Using PBE+U within VASP 6.6.1, we calculated the volume per atom, formation energy and net spin moment per atom of 9 crystals that contain silicon. The results are collected in the table. The mean atomic mass requires no calculation and is obtained from the chemical formula.

| crystal | structure | volume per atom (Å³) | mean atomic mass (u) | formation energy (eV/atom) | net moment per atom (μB) |
|---|---|---|---|---|---|
| Ca2MnSi2O7 | P-42_1m | 13.71 | 25 | −3.19 | 0.000 |
| KMnSi2O6 | C2/c | 12.03 | 25 | −2.75 | 0.400 |
| V2SiO5 | Cmc2_1 | 11.03 | 26 | −2.70 | 0.000 |
| Na2VSiO5 | P4/nmm | 12.17 | 23 | −2.66 | 0.111 |
| SrGd2Si2Se8 | Cc | 27.28 | 84 | −1.53 | 0.000 |
| Gd3Si2P4 | C2/c | 21.57 | 72 | −0.74 | 2.430 |
| Eu3Pd5Si | Imma | 21.39 | 113 | −0.67 | 2.390 |
| EuPd4Si4 | I4/m | 18.37 | 77 | −0.54 | 0.791 |
| Eu3SiGe | Cmmm | 30.19 | 111 | −0.47 | 4.451 |

In general, the volume per atom is larger where the mean atomic mass is higher, although the relation is not strict. One departure from the trend concerns V2SiO5 and Na2VSiO5: the mean atomic mass of V2SiO5 is higher (26 u versus 23 u), yet its volume per atom (11.03 Å³) is smaller than that of Na2VSiO5 (12.17 Å³). The volume per atom ranges from 11.03 Å³ for V2SiO5 to 30.19 Å³ for Eu3SiGe.